Calculations with r2SCAN (shifted to the DD-RSH-CAM gap) in VASP provided the refractive index at 193 nm and refractive index at 589 nm of the 8 crystals of two elements in the table.

```
crystal,refractive index at 193 nm,refractive index at 589 nm
ScN (zinc blende),3.248,2.41
TeO2 (P4_12_12),2.602,2.18
GaN (zinc blende),2.599,2.23
BeO (P4_2/mnm),1.626,1.57
KO (P4_2/mnm),1.618,1.47
LiO (P4_2/mnm),1.502,1.44
NaO (P4_2/mnm),1.481,1.38
SiO2 (P3_221),1.478,1.43
```

The refractive index at 193 nm ranges from 1.478 for SiO2 to 3.248 for ScN. The refractive index at 589 nm tends to increase with the refractive index at 193 nm: crystals whose refractive index at 193 nm is higher mostly have a higher refractive index at 589 nm. An exception is TeO2: its refractive index at 193 nm is higher than that of GaN (2.602 against 2.599), yet its refractive index at 589 nm is lower (2.18 against 2.23). The refractive index at 193 nm in the series LiO 1.502, NaO 1.481, KO 1.618, where only one element changes down its group, shows no monotonic trend.